For 11 films with (11-20) faces that contain selenium, the table reports the minimum direct gap, mean nearest-neighbour distance and ionisation energy as calculated with PBE in VASP.

<table>
<tr><th>crystal</th><th>crystal structure</th><th>film</th><th>minimum direct gap (eV)</th><th>mean nearest-neighbour distance (Å)</th><th>ionisation energy (eV)</th></tr>
<tr><td>ZnBeSe2(11-20)</td><td>P3m1</td><td>3.9 Å</td><td>3.366</td><td>2.2157</td><td>6.2</td></tr>
<tr><td>MgCdSe2(11-20)</td><td>P3m1</td><td>8.6 Å</td><td>2.046</td><td>2.5704</td><td>6.1</td></tr>
<tr><td>Cd2SeS(11-20)</td><td>P3m1</td><td>8.6 Å</td><td>1.684</td><td>2.5478</td><td>6.0</td></tr>
<tr><td>MgZnSe2(11-20)</td><td>P3m1</td><td>10.4 Å</td><td>2.163</td><td>2.4832</td><td>5.9</td></tr>
<tr><td>HgCdSe2(11-20)</td><td>P3m1</td><td>8.8 Å</td><td>1.061</td><td>2.6369</td><td>5.7</td></tr>
<tr><td>Cd3TeSe2(11-20)</td><td>P3m1</td><td>4.5 Å</td><td>1.889</td><td>2.6407</td><td>5.6</td></tr>
<tr><td>ZnCdTeSe(11-20)</td><td>R3m</td><td>8.8 Å</td><td>1.442</td><td>2.5432</td><td>5.5</td></tr>
<tr><td>Hg2TeSe(11-20)</td><td>P3m1</td><td>6.9 Å</td><td>0.981</td><td>2.7021</td><td>5.4</td></tr>
<tr><td>NaSbSeS(11-20)</td><td>R3m</td><td>4.1 Å</td><td>2.049</td><td>2.5551</td><td>4.7</td></tr>
<tr><td>SnPbTeSe(11-20)</td><td>R3m</td><td>8.9 Å</td><td>0.908</td><td>2.8713</td><td>4.6</td></tr>
<tr><td>Sn2Pb3Se3S2(11-20)</td><td>R-3m</td><td>8.6 Å</td><td>1.102</td><td>2.7629</td><td>4.6</td></tr>
</table>

SnPbTeSe(11-20) shows the largest mean nearest-neighbour distance in the table, at 2.8713 Å, while ZnBeSe2(11-20) shows the smallest mean nearest-neighbour distance, at 2.2157 Å. The table shows a tendency for the minimum direct gap to be smaller when the mean nearest-neighbour distance is larger. Against the trend, the minimum direct gap of MgCdSe2(11-20) is larger than that of ZnCdTeSe(11-20), 2.046 eV against 1.442 eV, although its mean nearest-neighbour distance is larger, 2.5704 Å against 2.5432 Å.